Crystals of three elements: net spin moment per atom, band gap and density

This table covers 6 crystals of three elements. Its columns give the net spin moment per atom, band gap and density, computed with AM05+U using VASP.

| crystal | structure | net moment per atom (μB) | band gap (eV) | density (g/cm³) |
|---|---|---|---|---|
| MgMnS2 | P-4m2 | 0.00 | 3.17 | 2.63 |
| MgMnSe2 | P-4m2 | 0.00 | 2.48 | 3.75 |
| Sr3NiO4 | Pm-3m | 0.25 | 0.76 | 5.20 |
| GdYN2 | P-6m2 | 1.75 | 0.27 | 6.59 |
| NiHgF3 | cubic perovskite | 0.41 | 0.00 | 8.20 |
| Co3InN | Pm-3m | 0.47 | 0.00 | 9.38 |

Co3InN has the highest density here, 9.38 g/cm³. MgMnS2 has the lowest, 2.63 g/cm³. Put the density next to the band gap. Where the density is higher, the band gap is mostly smaller.